A table of crystals that contain silver with mean nearest-neighbour distance, density and refractive index at 193 nm

We ran r2SCAN in VASP on 11 crystals that contain silver. What came out is the mean nearest-neighbour distance, density and refractive index at 193 nm you see in the table. The mean atomic mass is here for reference. It's fixed by the formula, not computed.

```
crystal             mean nearest-neighbour distance (Å)  density (g/cm³)  mean atomic mass (u)  refractive index at 193 nm
AgAuSn8 (C222)                                    2.898             8.13                 125.5                       0.537
MgAg2SnSe4 (I-4)                                  2.583             5.12                  84.3                       2.105
Mg2Ag4GeSnSe8 (C2)                                2.522             5.09                  81.4                       2.227
MgAg2GeSe4 (I-4)                                  2.472             5.06                  78.6                       2.405
AlGaAg2Se4 (I-4)                                  2.465             5.28                  78.5                       2.243
Ag4TeSeS4 (Cm)                                    2.617             6.38                  76.6                       1.377
AgGaS2 (I4/mcm)                                   2.398             4.99                  60.4                       2.239
ScAgS2 (I-42d)                                    2.479             3.72                  54.2                       1.826
AlAgS2 (Amm2)                                     2.302             3.91                  49.7                       2.461
NaAlAgBS4 (I-4)                                   2.160             3.21                  37.1                       2.335
Na3Al2AgB2S8 (C2)                                 2.171             2.76                  31.8                       2.617
```

Which crystal has the highest refractive index at 193 nm? That's Na3Al2AgB2S8, at 2.617. The lowest belongs to AgAuSn8, at 0.537. The refractive index at 193 nm and the mean nearest-neighbour distance mostly pull in opposite directions. The crystals with the higher refractive index at 193 nm tend to have the smaller mean nearest-neighbour distance. The trend isn't perfect. Compare MgAg2GeSe4 with AgGaS2. Refractive index at 193 nm: 2.405 and 2.239. Mean nearest-neighbour distance: 2.472 Å and 2.398 Å. So MgAg2GeSe4 has the higher refractive index at 193 nm, but its mean nearest-neighbour distance is larger. Mean refractive index at 193 nm: 2.414 for the 4 crystals that contain aluminium, 1.817 for the others.

One thing to keep in mind. These calculations do not tell us whether every one of these crystals can be made. Some exist only on paper.